The table covers 13 films that contain germanium. Their work function and surface energy were not measured but calculated, using PBEsol as implemented in the unnamed plane-wave code.

```json
[
  {"crystal": "V3GeN(110)", "crystal structure": "Cmcm", "film": "8.6 Å", "work function (eV)": 3.9, "surface energy (J/m²)": 2.6},
  {"crystal": "Si3Ge6SnPb2(10-10)", "crystal structure": "P31m", "film": "18.7 Å", "work function (eV)": 4.0, "surface energy (J/m²)": 0.6},
  {"crystal": "VMo4Si2Ge(101)", "crystal structure": "I4/mcm", "film": "6.5 Å", "work function (eV)": 4.4, "surface energy (J/m²)": 2.4},
  {"crystal": "TiSiGe(100)", "crystal structure": "C2/c", "film": "4.2 Å", "work function (eV)": 4.4, "surface energy (J/m²)": 1.6},
  {"crystal": "GeSn3C2(11-20)", "crystal structure": "P3m1", "film": "5.6 Å", "work function (eV)": 4.5, "surface energy (J/m²)": 0.7},
  {"crystal": "NiPdSiGe(001)", "crystal structure": "P2_1/m", "film": "18.0 Å", "work function (eV)": 4.6, "surface energy (J/m²)": 1.5},
  {"crystal": "ReGe2(100)", "crystal structure": "C2/m", "film": "4.0 Å", "work function (eV)": 4.6, "surface energy (J/m²)": 1.9},
  {"crystal": "NiPtGe2(010)", "crystal structure": "P2_1/c", "film": "11.9 Å", "work function (eV)": 4.7, "surface energy (J/m²)": 1.2},
  {"crystal": "Fe3Ge2(11-20)", "crystal structure": "P-6m2", "film": "5.9 Å", "work function (eV)": 4.8, "surface energy (J/m²)": 1.8},
  {"crystal": "Cu2GeS3(010)", "crystal structure": "Imm2", "film": "16.5 Å", "work function (eV)": 4.8, "surface energy (J/m²)": 0.4},
  {"crystal": "MgGeN2(10-10)", "crystal structure": "R-3m", "film": "4.3 Å", "work function (eV)": 4.8, "surface energy (J/m²)": 2.4},
  {"crystal": "Pt2SiGe(001)", "crystal structure": "P2_1", "film": "5.4 Å", "work function (eV)": 4.8, "surface energy (J/m²)": 0.8},
  {"crystal": "WSiGe(100)", "crystal structure": "I4mm", "film": "8.1 Å", "work function (eV)": 4.9, "surface energy (J/m²)": 2.5}
]
```

The table showed no evident trend linking the work function to the surface energy. The highest surface energy in the table belonged to V3GeN(110) (2.6 J/m²), the lowest to Cu2GeS3(010) (0.4 J/m²).